# Films with (0001) faces that contain silicon: work function and density of states near the Fermi level

This table covers 16 films with (0001) faces that contain silicon. Their work function and density of states near the Fermi level were calculated in CP2K 2026.2 at the PBE level. The structures had been relaxed beforehand with PBEsol.

| crystal | crystal structure | film | work function (eV) | DOS within 0.2 eV of the Fermi level (states/eV per atom) |
|---|---|---|---|---|
| Zr6SiCN2(0001) | – | 10 Å, Si at the surface | 5.176 | 0.82 |
| TaSi2(0001) | P6_422 | 4.4 Å | 4.520 | 0.58 |
| Fe6SiSn(0001) | – | 8 Å, Si at the surface | 4.497 | 0.78 |
| NbMoSi4(0001) | – | 9 Å, Mo at the surface | 4.452 | 0.64 |
| TaSiGe(0001) | P3_212 | 6.7 Å | 4.434 | 0.73 |
| WMoSi4(0001) | – | 9 Å, Mo at the surface | 4.433 | 0.46 |
| VWSi4(0001) | – | 9 Å, V at the surface | 4.330 | 0.55 |
| Pt2Si3(0001) | P6_3/mmc | 18.0 Å | 4.295 | 0.31 |
| VSi2(0001) | P6_222 | 12.6 Å | 4.241 | 0.82 |
| NbVSi4(0001) | – | 9 Å, V at the surface | 4.213 | 0.74 |
| NbSi2(0001) | P6_222 | 8.8 Å | 4.129 | 0.75 |
| TaNbSi4(0001) | – | 9 Å, Nb at the surface | 4.126 | 0.71 |
| TaWSi4(0001) | – | 9 Å, Ta at the surface | 4.047 | 0.66 |
| TiNbSi4(0001) | – | 9 Å, Ti at the surface | 3.948 | 0.74 |
| HfTaSi4(0001) | – | 9 Å, Hf at the surface | 3.554 | 0.59 |
| ZrTaSi4(0001) | – | 9 Å, Zr at the surface | 3.507 | 0.59 |

Pt2Si3(0001) and VSi2(0001) have nearly the same work function (4.295 eV and 4.241 eV) but clearly different densities of states near the Fermi level (0.31 states/eV per atom and 0.82 states/eV per atom). Within this set, work function and density of states near the Fermi level appear unrelated.